**Band gap and ionisation energy of sheets that contain molybdenum**

Here are band gap and ionisation energy for 8 sheets that contain molybdenum. All values come from LAK calculations run in VASP 6.6.1. The structures used here were relaxed with PBEsol first.

```
crystal,band gap (eV),ionisation energy (eV)
W2MoTe6,1.337,4.7
WMoTe4,1.315,4.7
WMo2Te6,1.310,4.8
MoTe2,1.362,4.8
WMoTe2Se2,1.454,4.9
W3MoS8,2.043,6.0
WMo3S8,1.967,6.1
WMoO4,1.371,6.8
```

The band gap of W3MoS8 is largest in the table at 2.043 eV, while that of WMo2Te6 is smallest at 1.310 eV. Roughly speaking, band gap follows ionisation energy: a higher ionisation energy mostly goes with a larger band gap. Compare WMo2Te6 with W2MoTe6: ionisation energy is 4.8 eV and 4.7 eV, band gap is 1.310 eV and 1.337 eV. So WMo2Te6 has the higher ionisation energy but the smaller band gap. Among the crystals, 5 contain tellurium. Their mean band gap is 1.356 eV, against 1.794 eV for the remaining ones.